The 9 crystals that contain germanium considered here were each calculated with PBEsol, using GPAW 26.7.0, and their elastic constant C44 and transverse speed of sound are collected in the table.

| crystal | structure | C44 (GPa) | transverse speed of sound (km/s) |
|---|---|---|---|
| CsNaGeF6 | F-43m | 13 | 1.6 |
| HfGeO4 | F-43m | 24 | 2.3 |
| Ge2TeSe | P4/mmm | 28 | 2.8 |
| CdGeP2 | I-42d | 50 | 2.8 |
| Ti3Ta3SiGe2 | P-62m | 116 | 3.0 |
| Ni3Ge | Cu3Au type | 122 | 3.2 |
| YTaGe2O8 | I-4 | 64 | 3.4 |
| GeSnO4 | P-42_1m | 108 | 4.0 |
| GeO2 | P4_2/mnm | 145 | 4.7 |

In the majority of cases, the crystals of higher elastic constant C44 are also those of higher transverse speed of sound. Ti3Ta3SiGe2 and YTaGe2O8 go against this tendency. Ti3Ta3SiGe2 has the higher elastic constant C44 of the two (116 GPa against 64 GPa). Yet its transverse speed of sound is lower: 3.0 km/s against 3.4 km/s. The transverse speed of sound ranges from 1.6 km/s for CsNaGeF6 to 4.7 km/s for GeO2. The mean transverse speed of sound is 3.6 km/s for the 4 entries that contain oxygen and 2.7 km/s for all other entries. These calculations do not indicate whether each crystal can be produced. Some of the crystals considered exist only on paper.